Ionisation energy, electron affinity and band gap across films that contain nitrogen

So we have 8 films that contain nitrogen. For each, the table shows the ionisation energy, electron affinity and band gap, calculated with vdW-DF2. The code was SIESTA. Before these runs, the structures had already been relaxed, using PBE.

| crystal | crystal structure | film | ionisation energy (eV) | electron affinity (eV) | band gap (eV) |
|---|---|---|---|---|---|
| BN(10-10) | wurtzite | 4.4 Å | 5.970 | 1.241 | 4.729 |
| ZnGeN2(11-20) | R3m | 8.1 Å | 5.799 | 5.422 | 0.377 |
| MgSiN2(010) | Pna2_1 | 16.2 Å | 5.641 | 2.571 | 3.069 |
| Ga2PN(11-20) | P3m1 | 7.1 Å | 5.581 | 4.575 | 1.006 |
| B2PN(11-20) | R3m | 7.3 Å | 5.384 | 4.769 | 0.615 |
| MgSnN2(11-20) | P3m1 | 5.2 Å | 5.249 | 5.003 | 0.246 |
| ScInN2(010) | C2/m | 6.5 Å | 4.541 | 4.182 | 0.359 |
| Sc5GaN6(100) | C2/m | 6.8 Å | 3.576 | 2.797 | 0.780 |

The electron affinity runs from 1.241 eV for BN(10-10) up to 5.422 eV for ZnGeN2(11-20). Now compare the band gap with the electron affinity. A larger band gap mostly comes with a smaller electron affinity. Here's an exception. The band gap of B2PN(11-20), 0.615 eV, is larger than the 0.359 eV of ScInN2(010). Even so, the electron affinity of B2PN(11-20) is larger: 4.769 eV, where ScInN2(010) has 4.182 eV.